## Memo on maximum gap near the Fermi level and change in volume per atom of point defects in crystals that contain bismuth

Below are the maximum gap near the Fermi level and change in volume per atom for 13 point defects in crystals that contain bismuth. All values come from PBEsol calculations that I ran in VASP.

| crystal | crystal structure | defect | max. gap near the Fermi level (eV) | change in volume (%) |
|---|---|---|---|---|
| KBiF6 | P4_2/mcm | Si-doped, cell of 32 atoms | 5.18 | −3.0 |
| In3BiO6 | R3 | Ge-doped, cell of 30 atoms | 1.30 | −1.8 |
| SrMg2Bi2 | P-3m1 | 25% Sn | 0.23 | −0.8 |
| BiFeO3 | R3c | Sn-doped, cell of 30 atoms | 0.30 | −0.8 |
| Li2NbBiO6 | R3 | Mo-doped, cell of 40 atoms | 1.46 | −0.8 |
| AuBiO3 | Ama2 | 16.7% N | 0.52 | −0.6 |
| AlFeBi2O6 | R3 | Si-doped, cell of 40 atoms | 0.57 | −0.6 |
| LaFeBi2O6 | R3 | Pb-doped, cell of 40 atoms | 0.27 | −0.5 |
| ScAlBi2O6 | R-3 | Sn-doped, cell of 40 atoms | 1.00 | −0.4 |
| NaLaMg4Bi4 | P2/m | 6.25% Te | 0.49 | −0.3 |
| SrBi2O6 | P-31m | N-doped, cell of 27 atoms | 1.02 | 0.7 |
| HfCoBi | half-Heusler | Ru-doped, cell of 24 atoms | 0.72 | 1.8 |
| ScBiO3 | R3c | La-doped, cell of 30 atoms | 2.70 | 4.5 |

I see no clear relation between maximum gap near the Fermi level and change in volume per atom in this table. Of all entries, La-doped ScBiO3 shows the largest change in volume per atom (4.5 %), while Si-doped KBiF6 shows the smallest change in volume per atom (−3.0 %).